Below, the table shows the surface energy and mean nearest-neighbour distance of 14 films that contain titanium, as we calculate them with SevenNet-l3i5 in SevenNet 0.13.0.

```
crystal         crystal structure    film  surface energy (J/m²)  mean nearest-neighbour distance (Å)
Sr2TiSnO6(100)               I4/m   5.7 Å                    0.8                               2.0279
Ti2O(11-20)             CdI2 type   7.4 Å                    1.4                               2.0481
HfTiN(100)                 Pmn2_1   4.7 Å                    1.6                               2.0322
TiW2(001)                    Fmmm   6.7 Å                    3.2                               2.6835
TiPd(100)                    Pmma  11.5 Å                    1.4                               2.6824
TiNi2W(110)                P4/mmm   3.7 Å                    2.2                               2.5335
MgTiO3(0001)                  R-3   9.4 Å                    1.6                               1.8708
TiC(110)              zinc blende   5.0 Å                    1.9                               1.9852
CaTiO3(100)                  Pnma   5.4 Å                    0.8                               1.9415
TiAlCu2(110)              Heusler   4.2 Å                    1.5                               2.5234
Ti3CN2(10-10)               P-3m1   7.8 Å                    2.8                               1.9816
TiSi2(001)                   Fddd   8.5 Å                    1.6                               2.5386
TiZn3(111)             Cu3Au type   8.9 Å                    1.2                               2.7043
TiSiGe(110)                  F222   6.4 Å                    1.5                               2.4710
```

At 2.7043 Å, the mean nearest-neighbour distance of TiZn3(111) is the largest mean nearest-neighbour distance in the table. The smallest mean nearest-neighbour distance belongs to MgTiO3(0001), with 1.8708 Å. Sorting the crystals by surface energy does not bring the mean nearest-neighbour distance into any clear order.